This table gives calculated values, not measured ones: the elastic constant C11 and Young's modulus of 16 crystals of space group P31m, obtained with PET-OMAD-S in UPET.

| crystal | C11 (GPa) | Young's modulus (GPa) |
|---|---|---|
| Ca6Bi3Br2Cl | 40.83 | 18.71 |
| Ca6Sb3Br2Cl | 49.24 | 23.31 |
| Zn3Hg3TeSe2S3 | 82.33 | 51.88 |
| Be5CdTe6 | 96.80 | 76.34 |
| AlGa2In3As6 | 99.57 | 75.57 |
| Zn6Te2SeS3 | 102.35 | 72.15 |
| Al6P5N | 158.65 | 111.03 |
| In6PN5 | 179.88 | 119.71 |
| GaIn5N6 | 219.02 | 151.40 |
| Sc3GaIn2N6 | 231.42 | 135.60 |
| Ga6PN5 | 288.26 | 225.51 |
| Al6PN5 | 300.26 | 233.60 |
| Ti5NbC3 | 326.76 | 176.39 |
| NbV5C3 | 407.88 | 226.15 |
| Ta3Nb2VN6 | 465.72 | 413.18 |
| TaVN2 | 484.93 | 421.05 |

Ranking the crystals by Young's modulus and by elastic constant C11 gives broadly similar orders, with a higher Young's modulus usually meaning a higher elastic constant C11. Counter to this tendency, the elastic constant C11 of Be5CdTe6 (96.80 GPa) is lower than that of Zn6Te2SeS3 (102.35 GPa), even though the Young's modulus of Be5CdTe6 is higher (76.34 GPa vs 72.15 GPa).